For 9 point defects in crystals that contain oxygen, the maximum atomic spin moment and substitution energy were calculated with r2SCAN. The calculations were run in the unnamed plane-wave code, and the results are collected in the table below.

```
crystal    crystal structure                      defect  max. spin moment of an atom (μB)  substitution energy (eV)
La2MgCoO6                R-3  Ir-doped, cell of 40 atoms                              1.04                      0.83
NbAlO4                  Pbcn  Sn-doped, cell of 48 atoms                              0.35                      5.69
ZrO2                P4_2/nmc  Au-doped, cell of 48 atoms                              0.35                     12.74
LaGaO3                  R-3c  Hg-doped, cell of 30 atoms                              0.22                      6.94
Ba2ZrRuO6             P4/mmm  Ca-doped, cell of 40 atoms                              1.17                      0.70
CaAl2O4               P2_1/m  Sn-doped, cell of 28 atoms                              0.17                      6.75
MgZn4CdO6                 Cm  Mn-doped, cell of 24 atoms                              4.00                     -0.51
W3MoO12                   P4   V-doped, cell of 32 atoms                              0.18                      2.11
Ti2FeCuO6                 R3  Ta-doped, cell of 40 atoms                              3.81                      0.54
```

- The substitution energy and the maximum atomic spin moment tend to move in opposite directions.
- The tendency does not hold for Au-doped ZrO2 and V-doped W3MoO12. Of the two, Au-doped ZrO2 has the higher substitution energy, at 12.74 eV compared with 2.11 eV. Its maximum atomic spin moment, however, is larger: 0.35 μB compared with 0.18 μB.
- The substitution energy ranges from -0.51 eV for Mn-doped MgZn4CdO6 to 12.74 eV for Au-doped ZrO2.